# Crystals that contain aluminium compared by formation energy and estimated Vickers hardness

We report formation energy and estimated Vickers hardness of 16 crystals that contain aluminium, all computed with r2SCAN using VASP.

\begin{tabular}{lrrr}
\hline
crystal & structure & formation energy (eV/atom) & estimated Vickers hardness (GPa) \\
\hline
AlIn3Sb3N & P3m1 & 0.0538 & 2.31 \\
AlGaInSb3 & P6\_3mc & -0.2084 & 4.22 \\
AlGaIn2Sb4 & Pmm2 & -0.2282 & 4.07 \\
AlIn4Sb5 & I-4m2 & -0.2349 & 3.67 \\
Al2GaInSb4 & P-4m2 & -0.2353 & 4.42 \\
AlIn2Sb3 & C222\_1 & -0.2463 & 3.86 \\
AlSb & wurtzite & -0.2497 & 4.79 \\
AlInSbP & R3m & -0.3454 & 4.97 \\
AlGa3SbAs3 & R3m & -0.4017 & 6.42 \\
Al2SbAs & P-4m2 & -0.4052 & 5.72 \\
Al3GaSbAs3 & R3m & -0.4696 & 6.27 \\
AlInAs2 & P3m1 & -0.4791 & 5.29 \\
Al6SbAs5 & P3m1 & -0.5439 & 6.41 \\
Al4GaAs3P2 & I-4m2 & -0.6242 & 7.39 \\
Al3As2P & P3m1 & -0.6633 & 7.16 \\
Al3As2P & I-4m2 & -0.6642 & 7.16 \\
\hline
\end{tabular}

Among these crystals, Al4GaAs3P2 shows the highest estimated Vickers hardness and AlIn3Sb3N the lowest, with 7.39 GPa and 2.31 GPa. A higher formation energy tends to go with a lower estimated Vickers hardness. AlGa3SbAs3 and AlInAs2 run against this trend. The formation energy of AlGa3SbAs3 is higher (-0.4017 eV/atom against -0.4791 eV/atom), but its estimated Vickers hardness is higher (6.42 GPa against 5.29 GPa). A further exception is AlGaInSb3: its formation energy is higher than that of AlIn4Sb5 (-0.2084 eV/atom vs. -0.2349 eV/atom), yet its estimated Vickers hardness is higher (4.22 GPa vs. 3.67 GPa). A mean estimated Vickers hardness of 6.48 GPa holds for the 8 crystals that contain arsenic, compared with 4.04 GPa for the others.